### Computed band gaps for crystals of space group Cm

Below are 10 crystals of space group Cm. The columns give their band gaps. These values come from r2SCAN calculations in VASP 6.6.1. All structures had been relaxed with PBEsol before this step. The column for mean atomic mass needs no calculation. It follows directly from the formula.

| crystal | band gap (eV) | mean atomic mass (u) |
|---|---|---|
| NaTiV2O6 | 0.256 | 26.9 |
| Al4GaP5 | 1.910 | 33.3 |
| AlGa2BP4 | 1.121 | 37.6 |
| Mn3InAuO8 | 0.534 | 46.5 |
| Ga4AsP3 | 1.773 | 55.8 |
| La2Al6AuPt | 0.000 | 83.2 |
| Ge3Sn | 0.000 | 84.1 |
| TaW2Si4Ge2 | 0.000 | 89.6 |
| In4CoAg6Au | 0.000 | 113.5 |
| Ga2In5Ag3Au2 | 0.000 | 119.3 |

The mean band gap is 1.601 eV for the 3 crystals that contain phosphorus. It is 0.113 eV for the others. The mean atomic mass mostly falls as the band gap grows. A few crystals may break this pattern. An exception: Ga4AsP3 has a band gap of 1.773 eV, above the 0.256 eV of NaTiV2O6. Its mean atomic mass, 55.8 u, is higher than the 26.9 u of NaTiV2O6.